The density and volume per atom reported here for 11 crystals that contain carbon are calculated values. I obtained them with HSE06, as implemented in the unnamed plane-wave code, and list them in the table. I obtained the mean atomic mass from the chemical formula alone, not from the calculations.

```
crystal            density (g/cm³)  volume per atom (Å³)  mean atomic mass (u)
CuCSN (R3m)                  2.814                 17.94                 30.41
SrC2 (C2/m)                  3.195                 19.34                 37.21
TiNb2CN2 (I4/mmm)            7.257                 10.44                 45.62
Si2Ge3C (P3m1)               4.394                 18.02                 47.68
Nb4VC2N3 (P-6m2)             7.747                 10.47                 48.86
VMoC (P2/m)                  7.716                 11.40                 52.97
Nb4CN3 (Fmm2)                8.181                 10.80                 53.21
Mo2C (P-31m)                 9.262                 12.19                 67.97
TaMoC2 (Pmm2)               11.621                 10.75                 75.23
SiGe6Sn4C (Cm)               5.502                 23.91                 79.23
VW3CN3 (P3m1)               14.008                  9.73                 82.06
```

The volume per atom ranges from 9.73 Å³ for VW3CN3 to 23.91 Å³ for SiGe6Sn4C. On the whole, the density falls as the volume per atom rises: where the volume per atom is larger, the density is mostly lower. This does not hold for Mo2C and TiNb2CN2. Although Mo2C has the larger volume per atom (12.19 Å³ against 10.44 Å³), its density (9.262 g/cm³) is higher than that of TiNb2CN2 (7.257 g/cm³). Although Mo2C has the larger volume per atom, it is the denser of the two. The reason is that its atoms are heavier on average, with a mean atomic mass of 67.97 u against 45.62 u for TiNb2CN2. I also find the opposite behaviour for SiGe6Sn4C and CuCSN, where the larger volume per atom belongs to SiGe6Sn4C (23.91 Å³, compared with 17.94 Å³ for CuCSN) but the density of SiGe6Sn4C, 5.502 g/cm³, is higher than the 2.814 g/cm³ obtained for CuCSN. The higher density of SiGe6Sn4C compared with CuCSN, despite its larger volume per atom, follows from its mean atomic mass: 79.23 u for SiGe6Sn4C against 30.41 u for CuCSN.